For 17 crystals that contain scandium I calculated the volume per atom, elastic constant C12 and elastic constant C44 with SevenNet-0, using SevenNet. The results are in the table below.

| crystal | volume per atom (Å³) | C12 (GPa) | C44 (GPa) |
|---|---|---|---|
| Cs2Sc2SO3 (R-3m) | 27.61 | 39 | 8.3 |
| Ba2LiScO4 (P4/mmm) | 17.75 | 42 | 23.1 |
| ScInCu2O4 (P-3m1) | 13.64 | 79 | 14.2 |
| Sc2TeO2 (I4/mmm) | 16.58 | 82 | 17.1 |
| ScAl (CsCl type) | 19.36 | 86 | 37.4 |
| Sc2InBiN4 (P4/mmm) | 13.27 | 95 | 66.1 |
| ScIrSi3 (I4mm) | 16.14 | 105 | 20.6 |
| Sc3Zn2AlO8 (R-3m) | 11.62 | 110 | 64.4 |
| Sc2SnPbO6 (R3) | 13.49 | 115 | 47.9 |
| Sc3In2N5 (R-3m) | 11.98 | 121 | 71.0 |
| YScN2 (P4/mmm) | 13.30 | 121 | 102.0 |
| Sc2AlGaN4 (P4/mmm) | 10.44 | 128 | 137.9 |
| YScAl2O6 (P-3m1) | 11.33 | 130 | 126.8 |
| ScHfCo4 (F-43m) | 13.45 | 133 | 54.3 |
| ScAlIn2O6 (R3) | 11.63 | 142 | 66.8 |
| ScAl2InO6 (R3) | 10.32 | 153 | 80.6 |
| YScAlN3 (P3m1) | 11.60 | 159 | 106.1 |

The largest volume per atom in the table belongs to Cs2Sc2SO3 (27.61 Å³), the smallest to ScAl2InO6 (10.32 Å³). Sorting by elastic constant C44 puts the crystals roughly, but not exactly, in order of falling volume per atom.

ScAl does not fit the trend. Compared with ScInCu2O4, its elastic constant C44 is higher (37.4 GPa against 14.2 GPa), while its volume per atom is larger (19.36 Å³ against 13.64 Å³). I also found YScN2 and Sc3Zn2AlO8 going against it. With 102.0 GPa against 64.4 GPa, YScN2 has a higher elastic constant C44 than Sc3Zn2AlO8, while its volume per atom of 13.30 Å³ is larger than that of Sc3Zn2AlO8, which is 11.62 Å³.